The table lists the band gaps of 9 crystals that contain magnesium, calculated with r2SCAN in VASP 6.6.1. The geometry of each crystal was taken from a previous relaxation with PBEsol. Note on the mass column: these values follow from the formulas and are not calculated results.

```
crystal,structure,band gap (eV),mean atomic mass (u)
Mg2CdP2,P-4m2,0.3,44.6
Mg8SiSn3,Pm-3m,0.3,48.2
MgZn4O5,I-4,1.7,36.6
Mg2ZnPbTe4,Cm,1.4,103.9
Mg2Sn3O5,R3m,0.0,48.5
Mg5Co9As7,P-6,0.0,56.0
MgPb3S4,R-3m,0.5,96.8
MgO,R-3m,4.9,20.2
MgZnTe2,R3m,1.9,86.2
```

Comparing the band gap with the mean atomic mass, no clear pattern appears in these data. If we take only the 3 crystals that contain oxygen, the mean band gap is 2.2 eV. The crystals outside this group give a mean of 0.7 eV.